**Calculated volume per atom, lattice parameter c and maximum atomic spin moment of crystals of space group P6/m**

Calculations with PBE in VASP 6.6.1 yielded the volume per atom, lattice parameter c and maximum atomic spin moment of 13 crystals of space group P6/m, which are listed below.

```
crystal     volume per atom (Å³)  c (Å)  max. spin moment of an atom (μB)
V7Ru6P8                     13.4  3.095                               0.9
Nb7Mn6C8                    11.5  3.014                               1.2
Ta7Ni6C8                    11.4  2.997                               0.0
Ta6NbNi6C8                  11.4  2.993                               0.0
TaNb6Co6C8                  11.3  3.010                               0.0
Ta6NbMn6C8                  11.3  2.989                               1.1
Ta7Mn6C8                    11.3  2.992                               1.1
Ta7Co6C8                    11.2  2.990                               0.0
Ta7Co6B8                    10.7  3.286                               0.3
V7Os6C8                     10.3  2.863                               0.0
V7Ru6C8                     10.1  2.889                               0.0
V7Ni6C8                      9.8  2.830                               1.9
NbV6Fe6C8                    9.5  2.795                               0.2
```

In general, a larger lattice parameter c is accompanied by a larger volume per atom. An exception is Ta7Co6B8: its lattice parameter c (3.286 Å) is larger than that of Ta6NbNi6C8 (2.993 Å), yet its volume per atom (10.7 Å³) is smaller than that of Ta6NbNi6C8 (11.4 Å³). The largest lattice parameter c in the table is that of Ta7Co6B8, at 3.286 Å, whereas NbV6Fe6C8, at 2.795 Å, has the smallest. For the 3 crystals that contain cobalt, the mean lattice parameter c amounts to 3.095 Å. The remaining crystals average 2.946 Å. Volumes obtained with PBE tend to exceed measured ones slightly, so the corresponding densities are expected to be somewhat low.